### Crystals that contain sulfur: elastic constant C33, elastic constant C12 and elastic constant C13

For 8 crystals that contain sulfur, the elastic constant C33, elastic constant C12 and elastic constant C13 given here were calculated with PBE+D3(BJ), using CP2K.

| crystal | structure | C33 (GPa) | C12 (GPa) | C13 (GPa) |
|---|---|---|---|---|
| In2SeS | R3m | 37.2 | 22.94 | 15.4 |
| GaInSeS | P-6m2 | 42.5 | 24.20 | 12.5 |
| Sb2S3 | R-3m | 49.8 | 28.28 | 25.5 |
| Cd3SeS2 | I-4m2 | 65.9 | 35.81 | 50.4 |
| Cd2SeS | R3m | 84.9 | 43.94 | 39.4 |
| CdS | wurtzite | 89.4 | 49.23 | 43.0 |
| ZnCd2SeS2 | P3m1 | 100.2 | 42.51 | 41.0 |
| ZnS | wurtzite | 147.1 | 58.68 | 44.5 |

For most pairs of crystals in the table, the one with the higher elastic constant C12 also has the higher elastic constant C33. An exception is Cd2SeS compared with ZnCd2SeS2: its elastic constant C12 is higher, 43.94 GPa against 42.51 GPa, yet its elastic constant C33, 84.9 GPa, is lower than the 100.2 GPa of ZnCd2SeS2. At the upper end of the elastic constant C33 values stands ZnS, with 147.1 GPa. At the lower end stands In2SeS, with 37.2 GPa.